## Crystals that contain nickel and their Young's modulus, density and bulk modulus

We calculated the Young's modulus, density and bulk modulus of 16 crystals that contain nickel. The method was PET-OMat-S. The calculations ran in UPET 0.3.1. The mean atomic mass is not a result of the calculations. It follows from the formula.

| crystal | structure | Young's modulus (GPa) | density (g/cm³) | bulk modulus (GPa) | mean atomic mass (u) |
|---|---|---|---|---|---|
| CoNiSn2 | P4/mmm | 23.5 | 9.238 | 105 | 88.8 |
| NiAu5Sn6 | R-3 | 45.7 | 10.717 | 77 | 146.3 |
| Cd4Ni3 | C2/m | 60.2 | 8.400 | 75 | 89.4 |
| NiIr2Si6 | P-3m1 | 99.0 | 7.573 | 165 | 68.0 |
| Ni3Cu7Ag2 | P-4m2 | 127.8 | 9.279 | 146 | 69.7 |
| InNi2Cu | Amm2 | 128.4 | 9.206 | 141 | 73.9 |
| TaNiSi2 | Pmn2_1 | 142.4 | 9.162 | 179 | 74.0 |
| Sc2FeNiO6 | R3 | 145.7 | 4.538 | 152 | 30.0 |
| Zr4NiPd3Sn4 | P-43m | 150.5 | 7.964 | 117 | 101.5 |
| Mn6NiPt5 | Pmmm | 163.5 | 12.953 | 138 | 113.6 |
| NiPdPt6Si8 | Cm | 168.4 | 10.859 | 168 | 97.5 |
| CoNi2Cu6Pt3 | Pmm2 | 176.8 | 12.508 | 173 | 95.2 |
| HfCoNi | P-4m2 | 189.3 | 12.057 | 170 | 98.7 |
| Ti2NiRuSi2 | P2_1/m | 200.1 | 6.208 | 175 | 51.9 |
| CoNi8Pt3 | Pmmm | 239.8 | 12.717 | 201 | 92.8 |
| Ni3RhRu | Cm | 267.0 | 10.477 | 224 | 76.0 |

Ni3RhRu has the highest Young's modulus, with 267.0 GPa. CoNiSn2 has the lowest, with 23.5 GPa. The Young's modulus and the bulk modulus tend to rise together. There may be exceptions. The tendency does not hold for Zr4NiPd3Sn4 and NiIr2Si6. The Young's modulus of Zr4NiPd3Sn4 is 150.5 GPa, that of NiIr2Si6 is 99.0 GPa. The bulk modulus of Zr4NiPd3Sn4 is 117 GPa, that of NiIr2Si6 is 165 GPa, so it is lower for Zr4NiPd3Sn4. 3 crystals in the table contain tin. Their mean Young's modulus is 73.2 GPa. The mean for the others is 162.2 GPa.